This table collects calculated density and lattice parameter a for 12 crystals with the bcc structure, obtained with revPBE in VASP.

```
crystal  density (g/cm³)  a (Å)
B                    2.9   2.32
Co                   9.1   2.78
Cr                   7.4   2.86
Re                  20.4   3.12
Nb                   8.4   3.32
Zr                   6.5   3.59
Sc                   2.9   3.72
Hg                  12.1   3.80
Lu                   9.5   3.95
Bi                  10.8   4.01
Gd                   7.6   4.10
Ba                   3.4   5.13
```

The largest lattice parameter a belongs to Ba, at 5.13 Å, while B has the smallest, at 2.32 Å. In this table, the density and the lattice parameter a show no clear relation.